Crystals that contain aluminium: mean nearest-neighbour distance, formation energy and density

For 8 crystals that contain aluminium, the mean nearest-neighbour distance, formation energy and density listed here come from calculations with PET-OMat-S, carried out in UPET. The mean atomic mass shown alongside follows from the formula alone and is not a calculated result.

| crystal | structure | mean nearest-neighbour distance (Å) | mean atomic mass (u) | formation energy (eV/atom) | density (g/cm³) |
|---|---|---|---|---|---|
| AlMo4S8 | F-43m | 2.3187 | 51 | -0.8755 | 4.713 |
| AlGa3AsP3 | Amm2 | 2.3956 | 50 | -0.4435 | 3.893 |
| Al3GaSb2AsP | Pm | 2.4947 | 63 | -0.2917 | 4.007 |
| Al5Co3Ni2 | P-6m2 | 2.5272 | 43 | 0.0524 | 5.344 |
| Al2Cu | P2/m | 2.6178 | 39 | -0.0846 | 4.486 |
| Al5GaAs6 | C2/m | 2.6450 | 55 | -0.1625 | 4.776 |
| TiAl2Mo | P4/mmm | 2.7463 | 49 | -0.2207 | 5.212 |
| LaAlGe | P-6m2 | 2.7765 | 80 | -0.7054 | 5.577 |

As a rule, crystals with a larger mean nearest-neighbour distance here also have a higher density, though the pattern is not without exceptions. Al3GaSb2AsP and AlMo4S8 go against the tendency: Al3GaSb2AsP has the larger mean nearest-neighbour distance of the two (2.4947 Å against 2.3187 Å), while its density is lower (4.007 g/cm³ against 4.713 g/cm³). The density spans a range from 3.893 g/cm³ for AlGa3AsP3 up to 5.577 g/cm³ for LaAlGe.